With MS2 in VASP, the Fermi velocity and density of states near the Fermi level were calculated for 7 crystals of space group P-6m2, and the table collects the results. All structures used here had previously been relaxed with PBEsol. The column of mean atomic mass is derived from the formula rather than calculated.

```
crystal  mean Fermi velocity (×10⁵ m/s)  mean atomic mass (u)  DOS within 0.2 eV of the Fermi level (states/eV per atom)
ZrCrN2                            4.893                 42.81                                                        0.4
ZrNbN2                            5.505                 53.04                                                        0.5
ZrMoN2                            4.730                 53.80                                                        0.4
HfMoN2                            4.748                 75.61                                                        0.4
ZrWN2                             6.310                 75.77                                                        0.4
CuAu2Sn                           9.513                144.05                                                        0.3
AgAu2Sn                           8.147                155.13                                                        0.5
```

The Fermi velocity and the mean atomic mass tend to increase together across the table. An exception is ZrCrN2: its Fermi velocity is higher than that of ZrMoN2 (4.893 ×10⁵ m/s against 4.730 ×10⁵ m/s), yet its mean atomic mass is lower (42.81 u against 53.80 u). The Fermi velocity follows no single direction in the series ZrCrN2 4.893 ×10⁵ m/s, ZrMoN2 4.730 ×10⁵ m/s, ZrWN2 6.310 ×10⁵ m/s, where one element moves down its group. Of the crystals listed, CuAu2Sn has the highest Fermi velocity, at 9.513 ×10⁵ m/s, and ZrMoN2 the lowest Fermi velocity, at 4.730 ×10⁵ m/s. Among the crystals, 4 contain zirconium. Their mean Fermi velocity is 5.359 ×10⁵ m/s, that of the others 7.469 ×10⁵ m/s.